Minimum direct gaps of crystals of three elements

For 14 crystals of three elements I have computed the minimum direct gaps with r2SCAN+rVV10, using VASP 6.6.1. The results are collected in the table below. I did not relax the structures with the method used for the properties but beforehand, with PBE. I have included the mean atomic mass for reference. It is taken from the formula, not computed.

| crystal | minimum direct gap (eV) | mean atomic mass (u) |
|---|---|---|
| AlHO2 (Pnma) | 6.29 | 15 |
| SiCO4 (P4/nbm) | 1.88 | 17 |
| GaB5P6 (Cm) | 0.60 | 26 |
| Sc3AlN4 (Pm-3m) | 0.81 | 27 |
| YAl3N4 (Cmmm) | 2.22 | 28 |
| AlGaO3 (C2/m) | 3.68 | 29 |
| SrTiO3 (cubic perovskite) | 2.61 | 37 |
| YSc2N3 (P-3m1) | 1.13 | 37 |
| Al3InP4 (Amm2) | 1.78 | 40 |
| Mg2Sn3O8 (P6_3mc) | 2.47 | 41 |
| Na2OsO4 (P-62m) | 0.59 | 43 |
| SrZrO3 (Amm2) | 4.28 | 45 |
| LaScO3 (cubic perovskite) | 3.22 | 46 |
| SrHfO3 (Imma) | 4.63 | 63 |

The minimum direct gap gives little indication of the mean atomic mass here. The two do not appear to be related in any clear way. The largest minimum direct gap in the table belongs to AlHO2 and the smallest to Na2OsO4. Averaged over the 9 crystals that contain oxygen, the minimum direct gap is 3.29 eV. For the remaining crystals the mean is 1.31 eV.